For 9 point defects in crystals that contain oxygen I computed the substitution energy and gap between filled and empty levels with PBEsol in GPAW 26.7.0, and the results are collected in the table below.

| crystal | crystal structure | defect | substitution energy (eV) | gap between filled and empty levels (eV) |
|---|---|---|---|---|
| TiZnO3 | C2/m | Mg-doped, cell of 30 atoms | -2.96 | 3.2 |
| MgSe2O5 | Pbcn | S-doped, cell of 32 atoms | -0.96 | 2.9 |
| KBrO4 | I4_1/a | Rb-doped, cell of 24 atoms | 0.00 | 3.3 |
| Na2WSnO6 | R-3 | Nb-doped, cell of 40 atoms | 0.33 | 0.0 |
| Ta2O5 | Cmmm | Nb-doped, cell of 28 atoms | 0.45 | 2.0 |
| Mg3ZnGe2O8 | R-3m | Sb-doped, cell of 28 atoms | 2.26 | 0.0 |
| YScTa2O8 | P2 | Mo-doped, cell of 24 atoms | 3.83 | 0.2 |
| Ba3ZrSn2O9 | P4/mmm | H-doped, cell of 30 atoms | 4.07 | 0.0 |
| MgZnO2 | R-3m | N-doped, +2.4% biaxial strain in the (0001) plane, cell of 28 atoms | 5.01 | 0.0 |

There is a general tendency for the substitution energy to be lower where the gap between filled and empty levels is larger, with some exceptions. One pair that goes against the trend is Mo-doped YScTa2O8 and Nb-doped Na2WSnO6. The gap between filled and empty levels is 0.2 eV for Mo-doped YScTa2O8 and 0.0 eV for Nb-doped Na2WSnO6, while the substitution energy is 3.83 eV and 0.33 eV, so the substitution energy of Mo-doped YScTa2O8 is higher despite its larger gap between filled and empty levels.

These are neutral defects, and the energies assume that atoms are exchanged with the pure elements.